### Worked example: gap between filled and empty levels, outward shift of the neighbours and maximum shift of a host atom of point defects in crystals that contain carbon

In the table that follows, each of 9 point defects in crystals that contain carbon is listed with its gap between filled and empty levels, outward shift of the neighbours and maximum shift of a host atom, as calculated in VASP with PBEsol.

| crystal | crystal structure | defect | gap between filled and empty levels (eV) | mean outward shift of neighbours (Å) | max. shift of a host atom (Å) |
|---|---|---|---|---|---|
| Mg3TeC | Pm-3m | C vacancy, cell of 39 atoms | 0.000 | 0.063 | 0.1 |
| HfSiC2 | P3m1 | Si-on-Hf antisite (site 2 of 3), cell of 36 atoms | 0.858 | −0.196 | 0.3 |
| Si5GeC6 | P3m1 | Ge-on-Si antisite (site 4 of 5), cell of 48 atoms | 1.574 | 0.059 | 0.1 |
| ZrSiC2 | P3m1 | Si-on-Zr antisite (site 3 of 3), cell of 36 atoms | 0.282 | −0.212 | 0.3 |
| Al4C3 | R-3m | C vacancy (6-fold site), cell of 27 atoms | 0.000 | 0.012 | 0.0 |
| Si7Sn2C | Cm | C-on-Sn antisite (site 1 of 2), cell of 30 atoms | 0.061 | −0.533 | 0.6 |
| Si5CN8 | I-4 | Si vacancy (site 2 of 2), cell of 55 atoms | 0.264 | 0.002 | 0.1 |
| SiC | zinc blende | C-on-Si antisite, cell of 54 atoms | 1.229 | −0.204 | 0.2 |
| Si3SnC4 | Cm | Sn-on-Si antisite (site 1 of 3), cell of 32 atoms | 1.917 | 0.173 | 0.2 |

The outward shift of the neighbours ranges from −0.533 Å for the C-on-Sn antisite in Si7Sn2C up to 0.173 Å for the Sn-on-Si antisite in Si3SnC4. If we order the crystals by maximum shift of a host atom, the outward shift of the neighbours mostly decreases along the list, so a larger maximum shift of a host atom tends to come with a smaller outward shift of the neighbours. One exception is the Sn-on-Si antisite in Si3SnC4 compared with the C vacancy in Al4C3. Its maximum shift of a host atom of 0.2 Å exceeds the 0.0 Å of the C vacancy in Al4C3, while its outward shift of the neighbours of 0.173 Å is larger than the 0.012 Å of the C vacancy in Al4C3.